**Crystals that contain tungsten: density, formation energy and mean nearest-neighbour distance**

The table below lists the density, formation energy and mean nearest-neighbour distance of 9 crystals that contain tungsten, all calculated with MS2 in GPAW.

| crystal | density (g/cm³) | formation energy (eV/atom) | mean nearest-neighbour distance (Å) |
|---|---|---|---|
| TaW (R-3m) | 17.9 | 0.3549 | 2.759 |
| WS (WC type) | 12.6 | 0.2172 | 2.483 |
| FeW (CsCl type) | 14.9 | 0.0935 | 2.589 |
| WMo (CsCl type) | 15.0 | -0.0146 | 2.723 |
| TaW (Cmmm) | 18.4 | -0.0592 | 2.765 |
| TiAl2W (Cmmm) | 7.7 | -0.1946 | 2.741 |
| TiAg2WO6 (R3) | 7.8 | -1.7155 | 1.970 |
| NaTiAgWO6 (R3) | 6.7 | -2.0719 | 1.965 |
| Na2TiWO6 (R3) | 5.5 | -2.4287 | 1.962 |

Crystals with a larger mean nearest-neighbour distance mostly have a higher density as well, though not in every case. TiAl2W and WS go against this. TiAl2W has the larger mean nearest-neighbour distance of the two (2.741 Å against 2.483 Å), yet its density is lower: 7.7 g/cm³ against 12.6 g/cm³. With mean nearest-neighbour distance values of 2.759 Å and 2.741 Å, TaW (R-3m) and TiAl2W are almost level. Their density is not, at 17.9 g/cm³ for TaW (R-3m) and 7.7 g/cm³ for TiAl2W. TaW (Cmmm) has the largest mean nearest-neighbour distance in the table at 2.765 Å, and Na2TiWO6 the smallest at 1.962 Å.